The table lists the elastic constant C33, Poisson's ratio and bulk modulus of 15 crystals of space group R-3m, calculated with MACE-MPA-0 in MACE.

| crystal | C33 (GPa) | Poisson's ratio | bulk modulus (GPa) |
|---|---|---|---|
| TaNb3C2N2 | 433.9 | 0.35 | 339.8 |
| YSc4N5 | 404.9 | 0.18 | 181.3 |
| Ti3N2 | 397.8 | 0.33 | 199.9 |
| Nb5C2N3 | 344.5 | 0.39 | 301.3 |
| ScAl3Cd2O8 | 342.4 | 0.32 | 159.5 |
| Zr2FePt3 | 320.8 | 0.31 | 198.3 |
| Al2CoB6 | 313.3 | 0.38 | 227.3 |
| CoNi4Si10 | 265.7 | 0.35 | 173.6 |
| Mn2CdFe4Sn | 238.3 | 0.35 | 117.7 |
| Mn2CdFe4Ge | 211.7 | 0.37 | 135.5 |
| Mn2CdFe4Pb | 209.2 | 0.39 | 109.8 |
| TiTaGe2 | 180.9 | 0.31 | 142.6 |
| SiGe | 165.4 | 0.25 | 78.5 |
| TaVGe2 | 151.7 | 0.32 | 135.1 |
| Tl2CdSe2O6 | 64.2 | 0.37 | 48.7 |

In the series Mn2CdFe4Ge 0.37, Mn2CdFe4Sn 0.35, Mn2CdFe4Pb 0.39, one element moves down its group at each step, but the Poisson's ratio does not change in one direction throughout. Sorted by bulk modulus, the crystals show no systematic order in Poisson's ratio.